### Crystals that contain ruthenium: volume per atom and density

Below are 10 crystals that contain ruthenium. For each one, the table gives volume per atom and density. The values come from PBE calculations in VASP.

| crystal | structure | volume per atom (Å³) | density (g/cm³) |
|---|---|---|---|
| RuH4Cl | P-43m | 12.5 | 3.12 |
| K3RuW | P-6m2 | 42.7 | 3.13 |
| RuSi5 | P6/mmm | 15.1 | 4.41 |
| Al5Co3Ru2 | P4/mmm | 12.5 | 6.84 |
| Y3ScRu4 | Im-3m | 19.0 | 7.83 |
| RuSi | P2_13 | 13.3 | 8.07 |
| Tl3Ru | Cu3Au type | 23.3 | 12.74 |
| Ru3Bi | Cu3Au type | 16.4 | 12.98 |
| HgPt3Ru | Pm-3m | 22.3 | 13.21 |
| IrRu4 | P6_3/mmc | 13.9 | 14.25 |

Sorting by density gives no clear order in volume per atom. The two look unrelated in this set. Density is the mean atomic mass divided by the volume per atom. With mass in u and volume in Å³, multiply by 1.6605 to get g/cm³.